For this table we took 14 crystals that contain arsenic and ran PBE calculations in VASP to get their Young's modulus, longitudinal speed of sound and Poisson's ratio. The mean atomic mass was simply worked out from each formula and was not part of the calculated results.

```
crystal,Young's modulus (GPa),longitudinal speed of sound (km/s),mean atomic mass (u),Poisson's ratio
Al2SbAs (Pmn2_1),84.16,5.1,63,0.254
Al5As4P (Imm2),103.46,6.1,47,0.255
Sr4As2O (I4/mmm),78.38,4.5,74,0.220
Al3InSb2As2 (Pmm2),76.06,4.6,74,0.260
Ga2InAs2P (P3m1),88.15,4.7,73,0.249
GaAs (R-3m),92.74,4.6,72,0.221
LaAs (rock salt),99.83,4.5,107,0.246
Al3Sb2As (P3m1),78.47,4.9,67,0.256
Mg6SbAs3 (Cm),39.26,4.1,49,0.338
RuOsAs4 (P2/m),272.57,5.7,98,0.213
Ca3GeAs (Pm-3m),47.36,4.6,54,0.256
Mg3SbAs (C2/m),49.39,4.4,54,0.320
NaLaAsI (P4/mmm),55.56,3.8,91,0.259
Ga3SbAs2 (I-4m2),86.07,4.4,80,0.237
```

On the whole, Poisson's ratio and Young's modulus pulled in opposite directions here. Where the Poisson's ratio was higher, the Young's modulus was mostly lower. Al5As4P and Sr4As2O were among the cases that broke the trend. With 0.255, Al5As4P had a Poisson's ratio that was higher than the 0.220 of Sr4As2O, and still its Young's modulus of 103.46 GPa was higher than the 78.38 GPa of Sr4As2O.

Of all the crystals, Mg6SbAs3 had the highest Poisson's ratio, 0.338, and RuOsAs4 had the lowest Poisson's ratio, 0.213. Among the 6 crystals that contain antimony, the average Poisson's ratio was 0.278, against 0.240 among all the others.